The table lists the lattice parameter c and shear modulus of 6 crystals of space group P6_3cm, calculated with r2SCAN in the unnamed plane-wave code. The mean atomic mass is not a calculated result. It follows from the formula.

| crystal | mean atomic mass (u) | c (Å) | shear modulus (GPa) |
|---|---|---|---|
| Li8SnO6 | 18 | 10.7538 | 46 |
| Li8TiO6 | 13 | 10.7202 | 53 |
| Li8GeO6 | 15 | 10.6694 | 57 |
| YGaO3 | 41 | 11.6226 | 80 |
| LuGaO3 | 59 | 11.6144 | 87 |
| ScGaO3 | 33 | 11.5069 | 92 |

Crystals with a higher mean atomic mass mostly have a higher shear modulus as well. Li8SnO6 and Li8TiO6 go against this: Li8SnO6 has the higher mean atomic mass (18 u against 13 u), yet its shear modulus is lower (46 GPa against 53 GPa). Splitting the table, the 3 crystals that contain gallium average 86 GPa in shear modulus, while the others average 52 GPa. The extremes of shear modulus are ScGaO3 with 92 GPa and Li8SnO6 with 46 GPa.